For this sheet I ran PET-MAD-S 1.6 calculations in UPET 0.3.1 on 20 crystals that contain silicon. The table gives the resulting transverse speed of sound, Young's modulus, volume per atom and Poisson's ratio.

| crystal | structure | transverse speed of sound (km/s) | Young's modulus (GPa) | volume per atom (Å³) | Poisson's ratio |
|---|---|---|---|---|---|
| Na2HgSiTeSe3 | Cm | 1.50 | 28.1 | 27.98 | 0.32 |
| Si7Pb9 | Cm | 1.73 | 53.1 | 31.41 | 0.31 |
| Cd2Cu4Si2Te3Se5 | Cm | 1.77 | 46.4 | 24.89 | 0.35 |
| SiSn5 | P-3m1 | 2.04 | 56.1 | 32.73 | 0.29 |
| Cu2SiTe3 | Imm2 | 2.06 | 63.3 | 26.12 | 0.31 |
| HfSi3Ge2C2 | Cmm2 | 2.63 | 104.3 | 16.04 | 0.35 |
| YSi2 | P6/mmm | 2.64 | 78.2 | 19.18 | 0.34 |
| TiWSiGe | Pmm2 | 2.66 | 169.1 | 15.13 | 0.31 |
| TaSi | I4_1md | 3.11 | 248.4 | 16.86 | 0.25 |
| Ru2SiGe | R-3m | 3.51 | 301.0 | 13.00 | 0.27 |
| Nb2SiC | R-3m | 3.53 | 218.4 | 14.06 | 0.32 |
| VWSi3Ge | Cm | 4.34 | 357.9 | 13.34 | 0.17 |
| W3MoSi8 | Immm | 4.40 | 406.9 | 13.31 | 0.16 |
| NbWSi4 | C2/m | 4.53 | 365.9 | 13.90 | 0.15 |
| Ti2Ta2NbVSi12 | C2 | 4.66 | 314.7 | 13.86 | 0.16 |
| SiSnC2 | P3m1 | 4.75 | 290.9 | 13.17 | 0.22 |
| Si5C | P3m1 | 4.99 | 157.2 | 16.66 | 0.25 |
| Si9GePb2C12 | P3m1 | 5.27 | 350.5 | 11.65 | 0.20 |
| Si3GeC2 | Cmc2_1 | 5.49 | 276.5 | 12.95 | 0.20 |
| Si5C7 | C2 | 7.75 | 455.3 | 9.66 | 0.18 |

The transverse speed of sound ranges from 1.50 km/s for Na2HgSiTeSe3 up to 7.75 km/s for Si5C7. The volume per atom and the transverse speed of sound tend to move in opposite directions: where the volume per atom is larger, the transverse speed of sound is mostly lower. Not every pair follows this. For Si5C the volume per atom is 16.66 Å³ and for Ru2SiGe it is 13.00 Å³, so Si5C has the larger volume per atom, yet the transverse speed of sound of Si5C, 4.99 km/s, is higher than that of Ru2SiGe, 3.51 km/s. I average the transverse speed of sound separately: 1.78 km/s for the 3 crystals that contain tellurium, and 4.00 km/s for the rest.